Point defects in crystals that contain mercury: gap between filled and empty levels and defect formation energy

Below you will find 13 point defects in crystals that contain mercury, together with their gap between filled and empty levels and defect formation energy. These numbers were calculated using VASP 6.6.1 and r2SCAN.

| crystal | crystal structure | defect | gap between filled and empty levels (eV) | defect formation energy (eV) |
|---|---|---|---|---|
| CdHgTeSe | P3m1 | F interstitial, cell of 37 atoms | 0.0 | −1.967 |
| CdHgS2 | P-4m2 | Hg vacancy, cell of 31 atoms | 0.0 | 2.996 |
| AgHgAsS3 | Cc | Hg vacancy, cell of 35 atoms | 0.0 | 2.098 |
| MgCd2Hg3Te6 | P3m1 | Cd vacancy (site 2 of 2), cell of 35 atoms | 0.0 | 2.690 |
| Hg5Te2S3 | R3m | Hg vacancy (site 5 of 5), cell of 29 atoms | 0.0 | 1.191 |
| Hg6TeSe5 | P3m1 | Hg vacancy (site 3 of 6), cell of 35 atoms | 0.0 | 1.928 |
| ZnHgSeS | R3m | Zn vacancy, cell of 27 atoms | 0.0 | 2.825 |
| Zn2CdHg3Se3S3 | P31m | Hg-on-Se antisite, cell of 36 atoms | 0.1 | 2.751 |
| Cd4Hg2SeS5 | P3m1 | Ne interstitial, cell of 37 atoms | 0.3 | 0.600 |
| GaCuHg2Se4 | I-42m | Se vacancy, cell of 31 atoms | 0.5 | 1.986 |
| Ag2HgSiTe2Se2 | C2 | Se-on-Si antisite, cell of 32 atoms | 0.5 | 2.175 |
| Cd3Hg3Se5S | P3m1 | S-on-Hg antisite (site 2 of 3), cell of 36 atoms | 0.6 | 2.231 |
| Cd3Hg2S5 | R3m | S-on-Hg antisite (site 2 of 2), cell of 30 atoms | 0.8 | 2.263 |

Of the crystals in the table, the Hg vacancy in CdHgS2 has the highest defect formation energy, at 2.996 eV, and the F interstitial in CdHgTeSe has the lowest, at −1.967 eV. For these crystals, the defect formation energy and the gap between filled and empty levels do not appear to be related in any clear way.